Each row of the table is one of 7 point defects in crystals that contain nitrogen, with its density of states near the Fermi level, defect formation energy and outward shift of the neighbours as obtained from PBEsol calculations in VASP 6.6.1.

```
crystal    crystal structure                                                                  defect  DOS within 0.4 eV of the Fermi level (states/eV per atom)  defect formation energy (eV)  mean outward shift of neighbours (Å)
ZrHfN2                 P-6m2  Hf vacancy, −1.2% biaxial strain in the (0001) plane, cell of 35 atoms                                                        0.3                           4.3                                  0.10
La3InN                 Pm-3m                                             N vacancy, cell of 39 atoms                                                        0.7                           3.8                                  0.12
TiNb2MoN4               Pmm2                                            Mo vacancy, cell of 31 atoms                                                        0.3                           0.9                                  0.09
MoN                  WC type                                             N vacancy, cell of 35 atoms                                                        0.5                           0.4                                 −0.01
TaNb2N3                P-6m2                                     Nb-on-Ta antisite, cell of 24 atoms                                                        0.1                           0.0                                  0.01
Mo2AlN              P6_3/mmc                                     Al-on-Mo antisite, cell of 32 atoms                                                        0.6                          −0.5                                  0.02
Al2CuSiN4              P-6m2                                     Al-on-Cu antisite, cell of 32 atoms                                                        0.1                          −4.0                                 −0.05
```

The largest outward shift of the neighbours in the table belongs to the N vacancy in La3InN (0.12 Å), and the smallest to the Al-on-Cu antisite in Al2CuSiN4 (−0.05 Å). The outward shift of the neighbours mostly follows the defect formation energy, so that a higher defect formation energy tends to come with a larger outward shift of the neighbours. This does not hold for the N vacancy in MoN and the Al-on-Mo antisite in Mo2AlN. Although the N vacancy in MoN has the higher defect formation energy of the two (0.4 eV against −0.5 eV), its outward shift of the neighbours is smaller, at −0.01 Å against 0.02 Å. The defects are neutral, and their energies are for atoms exchanged with the pure elements.